## On the elastic constant C33 and elastic constant C12 of crystals of three elements

We calculated the elastic constant C33 and elastic constant C12 of 11 crystals of three elements with PET-OMat-S in UPET. The table reports the results.

| crystal | C33 (GPa) | C12 (GPa) |
|---|---|---|
| CaRh2O6 (P-31m) | 84 | 106.5 |
| FeNiPt (I4mm) | 236 | 235.9 |
| AlCoPt2 (R3m) | 347 | 141.9 |
| TaV2N3 (P-6m2) | 809 | 167.5 |
| Li5BrCl4 (R-3m) | 62 | 17.9 |
| V2Ga3As3 (R32) | 186 | 119.5 |
| CoCu2Ag3 (P4mm) | 124 | 73.4 |
| Ge2SnPb (R3m) | 79 | 25.5 |
| VGaC2 (R3m) | 225 | 131.7 |
| Mn3RuTe8 (R-3) | 161 | 56.8 |
| TaMoN2 (P4/mmm) | 615 | 362.1 |

Among these crystals, TaMoN2 reaches the highest elastic constant C12. The crystal with the lowest elastic constant C12 is Li5BrCl4. Where the elastic constant C12 is higher, the elastic constant C33 is usually higher too. CaRh2O6 and Mn3RuTe8 form an exception. The elastic constant C12 of CaRh2O6 (106.5 GPa) is higher than that of Mn3RuTe8 (56.8 GPa). Even so, the elastic constant C33 of CaRh2O6 (84 GPa) is lower than that of Mn3RuTe8 (161 GPa).